## Crystals that contain zinc: computed elastic constant C13, extinction coefficient at 589 nm and elastic constant C33

We calculated elastic constant C13, extinction coefficient at 589 nm and elastic constant C33 for 10 crystals that contain zinc with PBEsol in VASP, and the results are collected in the table below.

| crystal | C13 (GPa) | extinction coefficient at 589 nm | C33 (GPa) |
|---|---|---|---|
| CsZn4AsN2 (P4/mmm) | 23.57 | 0.751 | 88.2 |
| ZnS (P6_3mc) | 47.25 | 0.013 | 144.6 |
| Cu2ZnSnSe4 (I-42m) | 55.85 | 0.814 | 87.1 |
| Mg4ZnSnO6 (P-3m1) | 80.25 | 0.405 | 321.8 |
| ZnCN2 (R-3m) | 86.40 | 0.000 | 412.7 |
| ZnCdC2N4 (R-3m) | 86.54 | 0.000 | 335.3 |
| Mg4ZnCdO6 (P-3m1) | 88.89 | 0.001 | 315.9 |
| ZnGeO3 (R-3) | 101.68 | 0.000 | 264.5 |
| ZnCuO2 (P3m1) | 113.13 | 0.674 | 218.9 |
| Ta2ZnO6 (P4_2/mnm) | 151.98 | 0.000 | 380.3 |

- Mg4ZnSnO6 and Mg4ZnCdO6 have nearly the same elastic constant C33 (321.8 GPa and 315.9 GPa), but their values for extinction coefficient at 589 nm differ clearly: 0.405 against 0.001.
- Sorting by elastic constant C33 mostly sorts by extinction coefficient at 589 nm in reverse: crystals with a higher elastic constant C33 generally show a lower extinction coefficient at 589 nm.
- Compare Mg4ZnSnO6 with ZnGeO3: Mg4ZnSnO6 has the higher elastic constant C33, 321.8 GPa against 264.5 GPa, and still its extinction coefficient at 589 nm is higher, 0.405 against 0.000.